# Formation energy, mean nearest-neighbour distance and maximum zone-centre phonon frequency without LO shift for a set of crystals of space group Cm that contain carbon

This table summarizes formation energy, mean nearest-neighbour distance and maximum zone-centre phonon frequency without LO shift of 15 crystals of space group Cm that contain carbon, as computed at the PET-OMat-S level with UPET.

```json
[
  {"crystal": "Nb3VC2N2", "formation energy (eV/atom)": -0.6508, "mean nearest-neighbour distance (Å)": 2.167, "max. phonon at Γ, no LO shift (cm⁻¹)": 641},
  {"crystal": "Sc3CoBC3", "formation energy (eV/atom)": -0.4851, "mean nearest-neighbour distance (Å)": 1.882, "max. phonon at Γ, no LO shift (cm⁻¹)": 1083},
  {"crystal": "ZrTa2W3C6", "formation energy (eV/atom)": -0.2745, "mean nearest-neighbour distance (Å)": 2.179, "max. phonon at Γ, no LO shift (cm⁻¹)": 696},
  {"crystal": "Ta2W3MoC6", "formation energy (eV/atom)": -0.2234, "mean nearest-neighbour distance (Å)": 2.213, "max. phonon at Γ, no LO shift (cm⁻¹)": 648},
  {"crystal": "Nb3Si3C5", "formation energy (eV/atom)": 0.1404, "mean nearest-neighbour distance (Å)": 1.940, "max. phonon at Γ, no LO shift (cm⁻¹)": 857},
  {"crystal": "Al8Si3C3", "formation energy (eV/atom)": 0.1552, "mean nearest-neighbour distance (Å)": 2.152, "max. phonon at Γ, no LO shift (cm⁻¹)": 761},
  {"crystal": "Zr2SiC3", "formation energy (eV/atom)": 0.2146, "mean nearest-neighbour distance (Å)": 1.875, "max. phonon at Γ, no LO shift (cm⁻¹)": 997},
  {"crystal": "Si9SnC2", "formation energy (eV/atom)": 0.2288, "mean nearest-neighbour distance (Å)": 2.098, "max. phonon at Γ, no LO shift (cm⁻¹)": 711},
  {"crystal": "Si4Ge2Sn3C5", "formation energy (eV/atom)": 0.3866, "mean nearest-neighbour distance (Å)": 2.053, "max. phonon at Γ, no LO shift (cm⁻¹)": 913},
  {"crystal": "Si3Sn5C2", "formation energy (eV/atom)": 0.4338, "mean nearest-neighbour distance (Å)": 2.245, "max. phonon at Γ, no LO shift (cm⁻¹)": 962},
  {"crystal": "SiGe2C3", "formation energy (eV/atom)": 0.4351, "mean nearest-neighbour distance (Å)": 1.792, "max. phonon at Γ, no LO shift (cm⁻¹)": 1487},
  {"crystal": "Si5SnC4", "formation energy (eV/atom)": 0.5472, "mean nearest-neighbour distance (Å)": 1.875, "max. phonon at Γ, no LO shift (cm⁻¹)": 1010},
  {"crystal": "SiSn3C2", "formation energy (eV/atom)": 0.5758, "mean nearest-neighbour distance (Å)": 2.088, "max. phonon at Γ, no LO shift (cm⁻¹)": 911},
  {"crystal": "Ge5C3", "formation energy (eV/atom)": 0.6038, "mean nearest-neighbour distance (Å)": 1.923, "max. phonon at Γ, no LO shift (cm⁻¹)": 923},
  {"crystal": "Sn5C3", "formation energy (eV/atom)": 0.8922, "mean nearest-neighbour distance (Å)": 2.298, "max. phonon at Γ, no LO shift (cm⁻¹)": 508}
]
```

Among all entries, Sn5C3 has the highest formation energy at 0.8922 eV/atom, while Nb3VC2N2 has the lowest at -0.6508 eV/atom. Across these crystals, maximum zone-centre phonon frequency without LO shift does not follow formation energy in any evident way. For Si3Sn5C2 and SiGe2C3, the formation energies almost coincide at 0.4338 eV/atom and 0.4351 eV/atom, while the maximum zone-centre phonon frequencies without LO shift are 962 cm⁻¹ and 1487 cm⁻¹. Among the 6 crystals that contain tin, the mean formation energy is 0.5107 eV/atom. For all others it is -0.0094 eV/atom. These results do not establish that every crystal listed can be made, and some are known only from calculations.